# Calculated surface energy and mean nearest-neighbour distance for films with (110) faces that contain oxygen

Calculations with SevenNet-l3i5 in SevenNet 0.13.0 provide the surface energy and mean nearest-neighbour distance of the 12 films with (110) faces that contain oxygen compiled below.

\begin{tabular}{lrrrr}
\hline
crystal & crystal structure & film & surface energy (J/m²) & mean nearest-neighbour distance (Å) \\
\hline
LaO(110) & rock salt & 7.2 Å & 0.82 & 2.487 \\
CdO(110) & rock salt & 15.2 Å & 1.14 & 2.333 \\
SiGeO4(110) & C222\_1 & 5.1 Å & 0.54 & 1.668 \\
YAsO4(110) & I4\_1/amd & 7.5 Å & 0.78 & 1.819 \\
Mg2ZnSnO4(110) & I4mm & 6.5 Å & 0.25 & 2.033 \\
PbO2(110) & rutile & 7.1 Å & 0.65 & 2.154 \\
Y2Si2O7(110) & C2/m & 16.1 Å & 0.95 & 1.753 \\
SiO2(110) & C222\_1 & 13.2 Å & 1.73 & 1.593 \\
BeO(110) & P4\_2/mnm & 11.4 Å & 1.22 & 1.595 \\
Li2O(110) & antifluorite & 8.2 Å & 0.91 & 1.971 \\
MgO(110) & rock salt & 7.5 Å & 2.08 & 2.059 \\
Li2SiO3(110) & Cmc2\_1 & 4.7 Å & 0.92 & 1.703 \\
\hline
\end{tabular}

In this set, mean nearest-neighbour distance and surface energy do not appear to be related in any clear way. Although the mean nearest-neighbour distance of Mg2ZnSnO4(110) (2.033 Å) is close to that of MgO(110) (2.059 Å), the surface energy is 0.25 J/m² for Mg2ZnSnO4(110) and 2.08 J/m² for MgO(110). Among the entries, the highest surface energy belongs to MgO(110), at 2.08 J/m², and the lowest to Mg2ZnSnO4(110), at 0.25 J/m².